Maximum shift of a host atom, defect formation energy and outward shift of the neighbours of point defects in crystals that contain tellurium: Calculated Values

For 9 point defects in crystals that contain tellurium, the maximum shift of a host atom, defect formation energy and outward shift of the neighbours were calculated with PBE using VASP, and the table gives the results.

| crystal | crystal structure | defect | max. shift of a host atom (Å) | defect formation energy (eV) | mean outward shift of neighbours (Å) |
|---|---|---|---|---|---|
| Bi2Sb2Te4SeS | – | Te vacancy (site 2 of 4), sheet, cell of 19 atoms | 0.319 | 1.690 | −0.12 |
| MgZn3Te4 | P-43m | Zn-on-Mg antisite, cell of 32 atoms | 0.099 | 0.733 | −0.10 |
| BiSbTe3 | – | Bi-on-Te antisite (next to 2 Bi and 1 Sb), sheet, cell of 20 atoms | 0.114 | 1.097 | −0.09 |
| Pb3TeSeS | P3m1 | S-on-Se antisite, cell of 24 atoms | 0.058 | 0.114 | −0.05 |
| Mg2Zn2HgTe5 | R3m | Mg-on-Te antisite (site 1 of 5), cell of 30 atoms | 1.886 | 2.251 | −0.02 |
| Sb4Te3S3 | – | Sb-on-S antisite (6-fold site), sheet, cell of 20 atoms | 0.209 | 1.314 | 0.08 |
| Cu2HgSiTe4 | I-42m | Si-on-Cu antisite, cell of 32 atoms | 0.625 | 2.331 | 0.18 |
| ZrTiPTe2 | – | Te-on-P antisite (next to 4 Ti and 2 Zr), sheet, cell of 20 atoms | 0.229 | 1.678 | 0.22 |
| TeO2 | P4_32_12 | Te vacancy, cell of 23 atoms | 1.128 | 5.240 | 0.69 |

In most pairs, the crystal with the larger maximum shift of a host atom also has the higher defect formation energy. Compare the Mg-on-Te antisite in Mg2Zn2HgTe5 with the Si-on-Cu antisite in Cu2HgSiTe4: the maximum shift of a host atom is 1.886 Å against 0.625 Å, while the defect formation energy is 2.251 eV against 2.331 eV, so the Mg-on-Te antisite in Mg2Zn2HgTe5 has the lower defect formation energy despite the larger maximum shift of a host atom. At 5.240 eV, the defect formation energy of the Te vacancy in TeO2 is the highest in the set, and at 0.114 eV, that of the S-on-Se antisite in Pb3TeSeS is the lowest.